### Band gap, ionisation energy and electron affinity for films that contain zinc

The data set covers 10 films that contain zinc. Their band gap, ionisation energy and electron affinity are computed values, from LAK calculations run in VASP 6.6.1. Geometry relaxation was done separately with PBE, and the resulting structures were used as they stood.

| crystal | crystal structure | film | band gap (eV) | ionisation energy (eV) | electron affinity (eV) |
|---|---|---|---|---|---|
| K4ZnP2(11-20) | R-3m | 5.7 Å | 0.66 | 2.18 | 1.523 |
| MgZnSe2(11-20) | R3m | 8.3 Å | 2.98 | 6.38 | 3.397 |
| ZnS(10-10) | wurtzite | 16.7 Å | 3.01 | 6.41 | 3.400 |
| Zn3Cd2TeSe4(100) | Imm2 | 6.3 Å | 1.96 | 5.74 | 3.775 |
| ZnSb(100) | Pbca | 9.4 Å | 1.12 | 4.95 | 3.831 |
| CdZnS2(11-20) | R3m | 8.0 Å | 2.62 | 6.45 | 3.835 |
| Mg2ZnCdO4(11-20) | R3m | 7.8 Å | 1.68 | 6.11 | 4.434 |
| ZnWO4(001) | P2/c | 10.0 Å | 3.65 | 8.15 | 4.499 |
| ZnSnO3(100) | C2/m | 18.9 Å | 1.18 | 6.37 | 5.196 |
| ZnSn2O5(001) | Cmcm | 5.2 Å | 0.36 | 6.37 | 6.012 |

The largest band gap in the table belongs to ZnWO4(001) (3.65 eV), and the smallest to ZnSn2O5(001) (0.36 eV). Sorting the table by band gap shows that the ionisation energy is mostly higher where the band gap is larger, though not in every case. Zn3Cd2TeSe4(100) and ZnSn2O5(001) go against this tendency. The band gap of Zn3Cd2TeSe4(100) is larger (1.96 eV compared with 0.36 eV), but its ionisation energy, at 5.74 eV, is lower than the 6.37 eV of ZnSn2O5(001).